The following 17 crystals of the NiAs type were calculated with PBEsol. The program was Quantum ESPRESSO 7.5. The table shows their Fermi velocity, formation energy, density and lattice parameter a.

| crystal | mean Fermi velocity (×10⁵ m/s) | formation energy (eV/atom) | density (g/cm³) | a (Å) |
|---|---|---|---|---|
| CuSn | 11.5 | −0.07 | 8.28 | 4.117 |
| NiAg | 3.0 | 0.29 | 10.17 | 2.689 |
| InSb | 8.9 | 0.03 | 7.09 | 4.175 |
| TiGe | 3.1 | −0.47 | 5.76 | 3.535 |
| CoSi | 5.4 | −0.42 | 6.01 | 3.343 |
| CoAg | 3.1 | 0.47 | 10.08 | 2.667 |
| NbAg | 2.5 | 1.12 | 8.48 | 4.156 |
| FeSb | 3.2 | −0.01 | 8.80 | 3.957 |
| NbRu | 5.0 | 0.21 | 9.33 | 3.840 |
| TcN | 5.8 | −0.11 | 9.91 | 2.766 |
| NiSi | 7.3 | −0.47 | 5.79 | 3.480 |
| GeSn | 9.2 | 0.16 | 6.67 | 4.020 |
| BAs | 11.3 | 0.92 | 5.81 | 3.231 |
| BP | 10.5 | 0.67 | 3.43 | 3.040 |
| AlSb | 8.2 | 0.01 | 5.36 | 4.086 |
| ZnSe | 3.6 | −0.39 | 6.49 | 3.747 |
| PdSe | 4.9 | −0.29 | 8.61 | 3.825 |

Of all entries, InSb has the largest lattice parameter a (4.175 Å). At the other end stands CoAg, with 2.667 Å. For these crystals, the Fermi velocity and the lattice parameter a appear to be unrelated. Of the crystals listed, 3 contain antimony. Their mean lattice parameter a is 4.073 Å. The mean for the remainder is 3.461 Å.